The table lists the band gap, mean nearest-neighbour distance and ionisation energy of 11 sheets that contain selenium, as calculated with LDA in VASP 6.6.1.

| crystal | form | band gap (eV) | mean nearest-neighbour distance (Å) | ionisation energy (eV) |
|---|---|---|---|---|
| In3TeSeS | single layer | 1.5 | 2.594 | 5.942 |
| In2Se3 | single layer | 1.2 | 2.579 | 5.561 |
| GaInSe2 | 2 layers | 1.1 | 2.531 | 5.612 |
| WSe2 | 2 layers | 1.3 | 2.515 | 5.214 |
| MoSe2 | 3 layers | 0.9 | 2.507 | 5.223 |
| NbReSe4 | single layer | 1.3 | 2.506 | 5.583 |
| As2Se3 | single layer | 0.7 | 2.506 | 5.288 |
| PtSe2 | parallel, Se over Se | 0.8 | 2.489 | 5.551 |
| Al3TeSeS | single layer | 1.7 | 2.406 | 5.777 |
| Ga3TeSeS | single layer | 1.7 | 2.403 | 5.684 |
| MnSnP2Se4S2 | single layer | 0.5 | 2.238 | 5.016 |

The ionisation energy ranges from 5.016 eV for MnSnP2Se4S2 to 5.942 eV for In3TeSeS. Crystals with a higher ionisation energy tend to have a larger band gap as well. Against this trend, the band gap of PtSe2 (0.8 eV) is smaller than that of WSe2 (1.3 eV), even though the ionisation energy of PtSe2 (5.551 eV) is higher than that of WSe2 (5.214 eV). The ionisation energy of NbReSe4 (5.583 eV) is nearly the same as that of PtSe2 (5.551 eV), but the band gap differs clearly: 1.3 eV against 0.8 eV. Averaged over the 3 crystals that contain tellurium, the ionisation energy is 5.801 eV. For the other crystals the average is 5.381 eV.